## Calculated transverse speed of sound and elastic constant C12 of crystals that contain tellurium

Unnamed-code calculations with LDA gave the transverse speed of sound and elastic constant C12 of the 7 crystals that contain tellurium tabulated below.

| crystal | transverse speed of sound (km/s) | C12 (GPa) |
|---|---|---|
| GeTe (rock salt) | 2.73 | -2.1 |
| SnTe (R3m) | 2.20 | 20.4 |
| Zn2TeSe (P-4m2) | 2.21 | 29.9 |
| MgTe (zinc blende) | 1.77 | 33.9 |
| HgTe (zinc blende) | 1.35 | 41.9 |
| ZnTe (zinc blende) | 2.10 | 44.2 |
| Cd6TeSe3S2 (P3m1) | 1.66 | 49.5 |

Of these crystals, Cd6TeSe3S2 has the highest elastic constant C12, at 49.5 GPa, and GeTe the lowest elastic constant C12, at -2.1 GPa. Where the elastic constant C12 is higher, the transverse speed of sound is mostly lower. Against this, Zn2TeSe has a higher elastic constant C12 than SnTe (29.9 GPa against 20.4 GPa) but a higher transverse speed of sound (2.21 km/s against 2.20 km/s).